We calculated the gap between filled and empty levels, outward shift of the neighbours and maximum shift of a host atom of 8 selenium vacancies with PBE+D3(BJ) in the unnamed code. The table reports the results.

| crystal | crystal structure | defect | gap between filled and empty levels (eV) | mean outward shift of neighbours (Å) | max. shift of a host atom (Å) |
|---|---|---|---|---|---|
| PtSnSe2S2 | Pm | Se vacancy (next to 1 Pt and 2 Sn), cell of 23 atoms | 0.53 | 0.04 | 0.82 |
| W3MoSe8 | P-6m2 | Se vacancy (site 4 of 4), cell of 35 atoms | 0.26 | -0.02 | 0.05 |
| Mo2TeSe3 | P3m1 | Se vacancy (site 1 of 3), cell of 23 atoms | 0.00 | -0.04 | 0.05 |
| WMoSe4 | P-6m2 | Se vacancy (next to 3 Mo), cell of 23 atoms | 0.22 | -0.05 | 0.06 |
| WMo3Se8 | P-6m2 | Se vacancy (site 4 of 4), cell of 47 atoms | 0.26 | -0.05 | 0.06 |
| Ga2In2Se3S | P3m1 | Se vacancy (site 2 of 3), +1% biaxial strain in the (0001) plane, cell of 31 atoms | 0.15 | -0.14 | 0.14 |
| GaIn3Se2S2 | P3m1 | Se vacancy (site 2 of 2), +1.5% biaxial strain in the (0001) plane, cell of 31 atoms | 0.39 | -0.26 | 0.27 |
| InSe | R3m | Se vacancy (site 1 of 2), −0.5% biaxial strain in the (0001) plane, cell of 27 atoms | 0.65 | -0.33 | 0.38 |

On the whole, the crystals with the larger maximum shift of a host atom are also those with the larger gap between filled and empty levels. The tendency does not hold for the Se vacancy in Ga2In2Se3S and the Se vacancy in W3MoSe8. Although the maximum shift of a host atom is larger for the Se vacancy in Ga2In2Se3S, at 0.14 Å compared with 0.05 Å, its gap between filled and empty levels of 0.15 eV is smaller than the 0.26 eV of the Se vacancy in W3MoSe8.

The gap between filled and empty levels is largest for the Se vacancy in InSe (0.65 eV). It is smallest for the Se vacancy in Mo2TeSe3 (0.00 eV). Averaged over the 4 crystals that contain molybdenum, the gap between filled and empty levels is 0.18 eV. For the remaining crystals the mean is 0.43 eV.